The table lists the volume per atom, density of states near the Fermi level and band gap of 16 crystals of space group Fm-3m that contain tin, calculated with PBE in VASP.

| crystal | volume per atom (Å³) | DOS within 0.2 eV of the Fermi level (states/eV per atom) | band gap (eV) |
|---|---|---|---|
| Cu3Sn | 14.7 | 0.219 | 0.0 |
| Sr2NbSnO6 | 14.7 | 0.212 | 0.0 |
| Zn6SnPbO2 | 16.8 | 0.351 | 0.0 |
| GaSn3 | 25.9 | 0.677 | 0.0 |
| Ba2RuSnO6 | 14.1 | 0.486 | 0.0 |
| AuSn3 | 25.1 | 0.470 | 0.0 |
| Sc6InSnC2 | 18.8 | 0.358 | 0.0 |
| NbSnPb2O6 | 14.1 | 0.425 | 0.0 |
| Sr2RuSnO6 | 13.2 | 0.438 | 0.0 |
| Sr2TaSnO6 | 14.7 | 0.199 | 0.0 |
| Si3Sn | 18.3 | 0.616 | 0.0 |
| LiOsSn2O6 | 12.3 | 0.314 | 0.0 |
| Fe3Sn | 13.6 | 0.896 | 0.0 |
| Ni3Sn | 13.1 | 0.722 | 0.0 |
| Ge3Sn | 21.5 | 0.528 | 0.0 |
| HfRuSn2O6 | 13.2 | 0.297 | 0.0 |

No clear link between the density of states near the Fermi level and the volume per atom appears in these data. The largest volume per atom belongs to GaSn3 and the smallest volume per atom to LiOsSn2O6. As a rule, band gaps from PBE come out smaller than measured. Whether each of these crystals can actually be made is not settled by such calculations. Some are known only on paper.